We tabulate the defect formation energy, density of states near the Fermi level and maximum shift of a host atom for 7 hydrogen interstitials. Every entry was calculated. The method is PBE, and the program is VASP 6.6.1.

```
crystal   crystal structure                                                                      defect  defect formation energy (eV)  DOS within 0.4 eV of the Fermi level (states/eV per atom)  max. shift of a host atom (Å)
Cu2Ir             CdI2 type  H interstitial, −1.5% biaxial strain in the (0001) plane, cell of 28 atoms                         0.410                                                       0.63                          0.036
Ru2B3              P6_3/mmc                                            H interstitial, cell of 41 atoms                         1.294                                                       0.23                          0.044
Ti                      hcp  H interstitial, +2.4% biaxial strain in the (0001) plane, cell of 37 atoms                        -0.450                                                       1.27                          0.048
Hf2Ta3C5               R-3m                                            H interstitial, cell of 31 atoms                         1.213                                                       0.25                          0.114
WSi2                 I4/mmm     H interstitial, +1% biaxial strain in the (001) plane, cell of 28 atoms                         1.502                                                       0.15                          0.153
NiIrSi2              Pmn2_1                                            H interstitial, cell of 33 atoms                         0.717                                                       0.23                          0.161
WSn3S8                 R-3m                                            H interstitial, cell of 25 atoms                        -0.385                                                       0.24                          0.361
```

Of all crystals here, the H interstitial in Ti has the highest density of states near the Fermi level. Its value is 1.27 states/eV per atom. The lowest density of states near the Fermi level is that of the H interstitial in WSi2, at 0.15 states/eV per atom. Crystals with a higher defect formation energy mostly have a lower density of states near the Fermi level. This is a tendency, not a strict rule. The H interstitial in Cu2Ir and the H interstitial in WSn3S8 go against this tendency. The H interstitial in Cu2Ir has the higher defect formation energy, 0.410 eV against -0.385 eV. Yet its density of states near the Fermi level is higher, 0.63 states/eV per atom against 0.24 states/eV per atom. We treat neutral defects only. Atoms are exchanged with the pure elements in the energies given.